Here we compare 13 point defects in crystals that contain titanium. For each one the table gives the defect formation energy and maximum gap near the Fermi level. The values come from PBEsol calculations in GPAW.

```
crystal    crystal structure                                               defect  defect formation energy (eV)  max. gap near the Fermi level (eV)
BaSrTi2O6                 Cm           Ti vacancy (site 2 of 2), cell of 29 atoms                        14.949                                1.72
HfTiO4                P2_1/m                         Ti vacancy, cell of 23 atoms                        14.280                                2.98
Ba2HfTiO6               Amm2           O vacancy (next to 1 Ti), cell of 29 atoms                         5.641                                2.23
SrTiO3                  Amm2            O vacancy (site 1 of 2), cell of 39 atoms                         5.267                                2.12
NaTi2BiO6               P4mm                    Bi interstitial, cell of 31 atoms                         4.719                                1.32
TiGeO4                  Cmmm  O vacancy (next to 1 Ge and 2 Ti), cell of 23 atoms                         4.426                                1.13
KNaTiO3                 C2/c                         Na vacancy, cell of 35 atoms                         4.129                                3.67
TiSiC2                P6_3mc                         Ti vacancy, cell of 31 atoms                         3.988                                0.35
TiP2S6                  Fdd2      P-on-S antisite (site 2 of 3), cell of 36 atoms                         2.139                                0.56
TiO2                P4_2/mnm                     O interstitial, cell of 25 atoms                         1.780                                2.10
ZrHf2TiO8                I-4                    Ti interstitial, cell of 25 atoms                         1.305                                2.31
ZrTi3O8                   Cm                     H interstitial, cell of 37 atoms                         0.287                                2.62
SrCaTi2O6              I-42m                  Sr-on-Ca antisite, cell of 40 atoms                        -0.073                                2.21
```

The maximum gap near the Fermi level neither rises nor falls in any clear way with the defect formation energy here. The Ti vacancy in BaSrTi2O6 has the highest defect formation energy in the table, at 14.949 eV. The Sr-on-Ca antisite in SrCaTi2O6 has the lowest, at -0.073 eV.